The values in the table are computed ones: the minimum direct gap and mean nearest-neighbour distance of 8 crystals that contain lead, from LDA runs in SIESTA 5.4.2. The mean atomic mass is included for reference and is simply worked out from the formula of each crystal.

| crystal | structure | mean atomic mass (u) | minimum direct gap (eV) | mean nearest-neighbour distance (Å) |
|---|---|---|---|---|
| CaZr2PbO6 | P4/mmm | 52.57 | 2.87 | 2.200 |
| CdPbS2 | R3m | 95.93 | 1.67 | 2.568 |
| Mg7PbTe2Se6 | Amm2 | 69.15 | 2.06 | 2.604 |
| Pb4Se3S | P-6m2 | 137.22 | 1.04 | 2.928 |
| Pb4Bi2Te2S5 | R-3m | 127.87 | 0.15 | 2.959 |
| SnPbP2 | P3m1 | 96.96 | 0.73 | 2.557 |
| PbSeO3 | P2_1/m | 66.83 | 2.64 | 1.912 |
| Cd2Pb2TeSeS2 | Amm2 | 113.74 | 0.79 | 2.654 |

Most crystals with a higher mean atomic mass also show a larger mean nearest-neighbour distance, but this holds as a tendency rather than a rule. The tendency does not hold for SnPbP2 and Mg7PbTe2Se6. The mean atomic mass of SnPbP2 is higher, 96.96 u compared with 69.15 u, but its mean nearest-neighbour distance, 2.557 Å, is smaller than that of Mg7PbTe2Se6, 2.604 Å.